## Crystals that contain rhodium: maximum atomic spin moment and volume per atom from calculation

For 8 crystals that contain rhodium, the maximum atomic spin moment and volume per atom were computed with r2SCAN+rVV10 in the unnamed plane-wave code, and the results appear in the table.

```
crystal            max. spin moment of an atom (μB)  volume per atom (Å³)
V2CrRh5 (Amm2)                                 2.75                13.309
Ni2Rh7 (P-31m)                                 0.91                13.070
LuMnRh2 (Heusler)                              4.03                16.037
MnRh2Sn (Heusler)                              4.00                15.117
CuRh (WC type)                                 0.53                12.761
Cr3Rh5 (Amm2)                                  2.95                13.520
TiMnRh2 (Heusler)                              3.97                14.197
CoRh (WC type)                                 2.16                12.444
```

Among these crystals, LuMnRh2 had the largest volume per atom, at 16.037 Å³, and CoRh the smallest, at 12.444 Å³. Where the maximum atomic spin moment was larger, the volume per atom was usually larger too. The tendency did not hold for CoRh and Ni2Rh7. Although CoRh had the larger maximum atomic spin moment, 2.16 μB against 0.91 μB, its volume per atom was smaller (12.444 Å³ against 13.070 Å³). For the 3 crystals that contain manganese, the average volume per atom was 15.117 Å³. The remaining crystals averaged 13.021 Å³.